### Calculated mean nearest-neighbour distance and surface energy for films with (11-20) faces that contain phosphorus

The mean nearest-neighbour distance and surface energy in this table come from SevenNet-0 calculations in SevenNet and cover 14 films with (11-20) faces that contain phosphorus.

```
crystal           crystal structure    film  mean nearest-neighbour distance (Å)  surface energy (J/m²)
In2SbP(11-20)                   R3m   8.7 Å                               2.6458                  0.322
GaIn2As2P(11-20)               P3m1   8.4 Å                               2.5082                  0.453
GaIn2AsP2(11-20)               P3m1   8.2 Å                               2.4786                  0.466
AlP(11-20)                NiAs type   7.2 Å                               2.4691                  0.269
GaInP2(11-20)                  R-3m   7.5 Å                               2.4674                  0.484
Ga3SbAsP(11-20)                P3m1   6.1 Å                               2.4389                  0.476
Ga2SbP(11-20)                   R3m   8.3 Å                               2.4346                  0.396
Al2AsP(11-20)                   R3m  11.8 Å                               2.3762                  0.696
GaAlP2(11-20)                  P3m1   5.8 Å                               2.3450                  0.724
Al2GaInP4(11-20)               P3m1   3.9 Å                               2.3440                  0.542
Ta2BP(11-20)                   R-3m   8.3 Å                               2.3130                  2.400
Al5AsP2N2(11-20)                R3m   5.4 Å                               2.1072                  0.541
InBP2(11-20)                   P3m1   7.3 Å                               2.1006                 -0.089
B4AsPN2(11-20)                  R3m   4.5 Å                               1.6486                  0.110
```

Surface energy ranges from -0.089 J/m² for InBP2(11-20) up to 2.400 J/m² for Ta2BP(11-20). In this set, mean nearest-neighbour distance and surface energy do not seem to be related in any clear way. For GaAlP2(11-20) the mean nearest-neighbour distance is 2.3450 Å and for Ta2BP(11-20) it is 2.3130 Å, nearly the same, while the surface energy is 0.724 J/m² for GaAlP2(11-20) and 2.400 J/m² for Ta2BP(11-20).